Computed longitudinal speed of sound and minimum optical phonon frequency for a set of crystals of space group I4/mmm that contain silicon

Listed below are the longitudinal speed of sound and minimum optical phonon frequency of 9 crystals of space group I4/mmm that contain silicon, each of them calculated at the MACE-MPA-0 level with MACE.

| crystal | longitudinal speed of sound (km/s) | min. optical phonon at Γ (cm⁻¹) |
|---|---|---|
| Ni2IrSi6 | 6.12 | 86.07 |
| Ru2MoSi6 | 6.86 | 87.07 |
| SrMnSi2 | 5.11 | 72.63 |
| NbNi2Si2 | 6.37 | 104.41 |
| TaW3Si8 | 7.43 | 114.93 |
| Ta2MoSi6 | 6.96 | 92.91 |
| TaNi2Si2 | 4.96 | 72.48 |
| WSi2 | 7.68 | 243.31 |
| Fe2Co6NiSi3 | 6.55 | 98.63 |

There is a general tendency for the longitudinal speed of sound to increase along with the minimum optical phonon frequency: a higher minimum optical phonon frequency usually goes together with a higher longitudinal speed of sound. An exception can be seen in NbNi2Si2 compared with Ru2MoSi6, since NbNi2Si2 has a higher minimum optical phonon frequency (104.41 cm⁻¹ as opposed to 87.07 cm⁻¹) but a lower longitudinal speed of sound (6.37 km/s as opposed to 6.86 km/s). Within this set, WSi2 has the highest minimum optical phonon frequency, at 243.31 cm⁻¹, whereas TaNi2Si2 has the lowest minimum optical phonon frequency, at 72.48 cm⁻¹.